### Computed lattice parameter a and density in crystals with the fcc structure

I ran PET-OMat-S calculations in UPET for 13 crystals with the fcc structure. The table gives the resulting lattice parameter a and density for each of them.

| crystal | a (Å) | density (g/cm³) |
|---|---|---|
| Ti | 4.10 | 4.61 |
| Si | 3.88 | 3.19 |
| Ba | 6.39 | 3.49 |
| Bi | 5.00 | 11.13 |
| Cs | 7.75 | 1.90 |
| Sb | 4.79 | 7.38 |
| Y | 5.06 | 4.57 |
| Au | 4.16 | 18.23 |
| V | 3.81 | 6.10 |
| Ta | 4.23 | 15.90 |
| Pb | 5.07 | 10.59 |
| Mo | 4.00 | 9.98 |
| Th | 5.03 | 12.13 |

Among these crystals, knowing the density tells me little about the lattice parameter a. No crystal in the table has a density above that of Au (18.23 g/cm³) or below that of Cs (1.90 g/cm³).